**Computed minimum direct gaps for crystals that contain phosphorus**

The table collects G0W0@PBEsol results from VASP for the minimum direct gaps of 17 crystals that contain phosphorus. We use crystal structures that were previously relaxed with PBE. The mean atomic mass is fixed by the formula and needs no calculation.

\begin{tabular}{lrr}
\hline
crystal & minimum direct gap (eV) & mean atomic mass (u) \\
\hline
LaZnPO (P4/nmm) & 1.5 & 63 \\
GaBP2 (P-4m2) & 1.4 & 36 \\
Ga3As2P (Imm2) & 1.4 & 65 \\
Ga4AsP3 (Amm2) & 1.8 & 56 \\
Al3AsP2 (I-4m2) & 2.5 & 36 \\
FeP2 (Pnnm) & 0.9 & 39 \\
LiPF6 (R-3) & 12.7 & 19 \\
Al3InP4 (Amm2) & 2.1 & 40 \\
Na3Li3P2 (P3m1) & 1.7 & 19 \\
Al2AsP (P3m1) & 2.5 & 40 \\
AlIn2As2P (Cm) & 1.0 & 73 \\
Ca3PI3 (Pm-3m) & 2.6 & 76 \\
Al4AsP3 (P-4m2) & 2.2 & 34 \\
GaAlP2 (R3m) & 2.6 & 40 \\
AlGa2As2P (I-4m2) & 1.9 & 58 \\
Al2Ga2AsP3 (Amm2) & 2.2 & 45 \\
AlBP2 (P3m1) & 2.0 & 25 \\
\hline
\end{tabular}

LiPF6 has the largest minimum direct gap in the table (12.7 eV), and FeP2 has the smallest minimum direct gap (0.9 eV). No consistent trend links the mean atomic mass to the minimum direct gap among the crystals listed.